Maximum gap near the Fermi level and maximum atomic spin moment of point defects in crystals that contain cadmium

We calculated the maximum gap near the Fermi level and maximum atomic spin moment of 7 point defects in crystals that contain cadmium with PW91. The calculations used SIESTA 5.4.2. The table gives the results. Structural relaxation was done separately, with PBE.

```
crystal      crystal structure                                      defect  max. gap near the Fermi level (eV)  max. spin moment of an atom (μB)
CdCu2GeS4               Pmn2_1                  Cl-doped, cell of 32 atoms                                 0.4                             0.248
In2CdO4                 spinel                Cd vacancy, cell of 27 atoms                                 0.7                             0.470
MgZn4CdO6                   Cm  Zn vacancy (site 3 of 4), cell of 35 atoms                                 1.0                             0.358
Ti2CdNiO6                   R3                  Ag-doped, cell of 40 atoms                                 1.1                             1.599
ScInCdO4                   R3m                In vacancy, cell of 27 atoms                                 1.3                             0.516
MgZnCd2S2O2               Amm2                Cd vacancy, cell of 31 atoms                                 1.4                             0.355
CdMoSnO6                  P312            H interstitial, cell of 28 atoms                                 1.7                             0.295
```

The largest maximum atomic spin moment in the table belongs to Ag-doped Ti2CdNiO6 (1.599 μB). The smallest maximum atomic spin moment belongs to Cl-doped CdCu2GeS4 (0.248 μB). Maximum atomic spin moment and maximum gap near the Fermi level vary without a clear pattern across the table.